## Results for point defects in crystals that contain germanium: distance to the site's neighbours, density of states near the Fermi level and change in volume per atom

Below are 16 point defects in crystals that contain germanium with their distance to the site's neighbours, density of states near the Fermi level and change in volume per atom. All values were calculated with PBEsol using the unnamed plane-wave code.

```
crystal	crystal structure	defect	mean distance to neighbours (Å)	DOS within 0.4 eV of the Fermi level (states/eV per atom)	change in volume (%)
NiPd2IrGe2	P4/nmm	25% In	2.6596	0.350	4.13
Si4GeSn2C5	Cm	Sb-doped, cell of 36 atoms	2.1638	0.127	2.78
ThRu2Ge2	I4/mmm	Bi-doped, cell of 25 atoms	2.6537	0.493	2.68
Ni3IrSi3Ge	Pm	8.33% Sb	2.6120	0.299	2.42
Ge3Sn	P3m1	Bi-doped, cell of 36 atoms	2.8163	0.171	2.22
ThGeSe	I4/mmm	Bi-doped, cell of 30 atoms	3.0830	0.253	1.34
W3Si4Ge2	C2/m	12.5% Ga	2.6644	0.219	0.91
ZrTiSiGe	Pm	12.5% Al	2.7153	0.415	0.66
SiGe6Sn	R3m	Al-doped, cell of 32 atoms	2.4535	0.127	0.15
NiGe	Pnma	6.25% Fe	2.5323	0.334	-0.20
Ni2SiGe	P2_1/m	6.25% Co	2.5025	0.300	-0.21
HgGeSb2	R3m	Sn-doped, cell of 28 atoms	2.7592	0.333	-0.42
Ti5Ge3	P6_3/mcm	Mn-doped, cell of 32 atoms	2.9943	0.741	-0.56
Hf4Co7Ge6	Im-3m	Ti-doped, cell of 34 atoms	2.7208	0.548	-0.85
Ge5Sn3	Pm	16.7% Ga	2.4800	0.158	-3.01
Si2Ge7Sn	R3m	B-doped, cell of 30 atoms	2.1338	0.102	-3.55
```

At 4.13 %, the change in volume per atom of NiPd2IrGe2 with 25% In is the largest change in volume per atom here. The smallest change in volume per atom is that of B-doped Si2Ge7Sn, at -3.55 %. Sorting by distance to the site's neighbours doesn't bring the change in volume per atom into any clear order here. Sb-doped Si4GeSn2C5 and B-doped Si2Ge7Sn nearly match in distance to the site's neighbours (2.1638 Å and 2.1338 Å), while their values of change in volume per atom, 2.78 % and -3.55 %, are clearly apart.